Calculated values (PET-MAD-S 1.6, UPET) of the density and elastic constant C44 are tabulated for 11 crystals that contain arsenic.

```
crystal              density (g/cm³)  C44 (GPa)
KSr2AsBr2 (P-6m2)              3.654         17
MgZn2AsP (P3m1)                4.759         21
Ga2In4Sb3As3 (P3m1)            5.533         23
GaIn2As3 (P3m1)                5.455         26
ScAlIn4As2N4 (P3m1)            5.657         28
Ga2InAs3 (P3m1)                5.366         31
Al8Sb3AsP4 (R3m)               3.369         32
GaInBiAs (P-4m2)               6.451         34
Ga7As6P (R3)                   5.123         37
In4As2PN (P-42m)               5.664         37
GaBAsP (R3m)                   4.601         67
```

No tendency linking the elastic constant C44 to the density can be made out from these values. The 6 crystals that contain indium have a mean density of 5.688 g/cm³, the others one of 4.301 g/cm³.